**Table of density, volume per atom and band gap for crystals of space group Cmc2_1**

For 9 crystals of space group Cmc2_1, we calculated the density, volume per atom and band gap with PBEsol in CP2K, and the results are listed in the table. Do not confuse the mean atomic mass with the calculated values. It is taken from the formula.

```json
[
  {"crystal": "Si2N2O", "mean atomic mass (u)": 20.0, "density (g/cm³)": 2.76, "volume per atom (Å³)": 12.060, "band gap (eV)": 5.604},
  {"crystal": "Ca2Nb2O7", "mean atomic mass (u)": 34.4, "density (g/cm³)": 4.39, "volume per atom (Å³)": 13.009, "band gap (eV)": 2.905},
  {"crystal": "Sr2Nb2O7", "mean atomic mass (u)": 43.0, "density (g/cm³)": 5.14, "volume per atom (Å³)": 13.905, "band gap (eV)": 2.662},
  {"crystal": "WP2", "mean atomic mass (u)": 81.9, "density (g/cm³)": 9.38, "volume per atom (Å³)": 14.498, "band gap (eV)": 0.000},
  {"crystal": "Ba2Nb2O7", "mean atomic mass (u)": 52.0, "density (g/cm³)": 5.80, "volume per atom (Å³)": 14.888, "band gap (eV)": 2.634},
  {"crystal": "NiS", "mean atomic mass (u)": 45.4, "density (g/cm³)": 4.89, "volume per atom (Å³)": 15.393, "band gap (eV)": 0.000},
  {"crystal": "MoSbP", "mean atomic mass (u)": 82.9, "density (g/cm³)": 7.68, "volume per atom (Å³)": 17.912, "band gap (eV)": 0.000},
  {"crystal": "MnS", "mean atomic mass (u)": 43.5, "density (g/cm³)": 3.60, "volume per atom (Å³)": 20.073, "band gap (eV)": 1.482},
  {"crystal": "GePb3C2", "mean atomic mass (u)": 119.7, "density (g/cm³)": 8.59, "volume per atom (Å³)": 23.143, "band gap (eV)": 0.000}
]
```

A higher mean atomic mass usually goes with a higher density in this table. This is a tendency, and it has exceptions. The tendency does not hold everywhere. Take NiS and Sr2Nb2O7: NiS has the higher mean atomic mass, 45.4 u against 43.0 u, but its density of 4.89 g/cm³ is lower than the 5.14 g/cm³ of Sr2Nb2O7. Why is NiS less dense than Sr2Nb2O7 when its atoms are heavier? Its atoms occupy more space (15.393 Å³ against 13.905 Å³ per atom). With density given by mean atomic mass over volume per atom, this difference in volume decides the comparison. The series Ca2Nb2O7 4.39 g/cm³, Sr2Nb2O7 5.14 g/cm³, Ba2Nb2O7 5.80 g/cm³ swaps one element for its heavier neighbour in the same group, and the density rises throughout. The mean density is 4.52 g/cm³ for the 4 crystals that contain oxygen and 6.83 g/cm³ for all the others.